## Surface energy and mean nearest-neighbour distance of films that contain cobalt

Below are the surface energy and mean nearest-neighbour distance for 8 films that contain cobalt. All values were calculated with MACE-MPA-0 using MACE.

```
crystal,crystal structure,film,surface energy (J/m²),mean nearest-neighbour distance (Å)
Co2B(101),I4/mcm,8.0 Å,2.716,2.068
Co2W2BP(010),Pmn2_1,17.5 Å,2.669,2.229
CoP(100),Pnma,5.0 Å,2.144,2.230
CoNiSi2(010),Pmc2_1,11.5 Å,2.957,2.261
VCoSi(010),Pnma,5.3 Å,2.646,2.291
Al2CoPt(001),P2_1,14.2 Å,2.086,2.443
Fe3Co(010),Cmmm,6.0 Å,2.424,2.449
FeCo2Pt3(110),P4/mmm,3.8 Å,2.023,2.501
```

On the whole, the surface energy is lower where the mean nearest-neighbour distance is larger. The tendency does not hold for CoNiSi2(010) and Co2W2BP(010): CoNiSi2(010) has the larger mean nearest-neighbour distance, 2.261 Å against 2.229 Å, but a higher surface energy, 2.957 J/m² against 2.669 J/m². Of all the crystals listed, CoNiSi2(010) has the highest surface energy (2.957 J/m²) and FeCo2Pt3(110) the lowest (2.023 J/m²).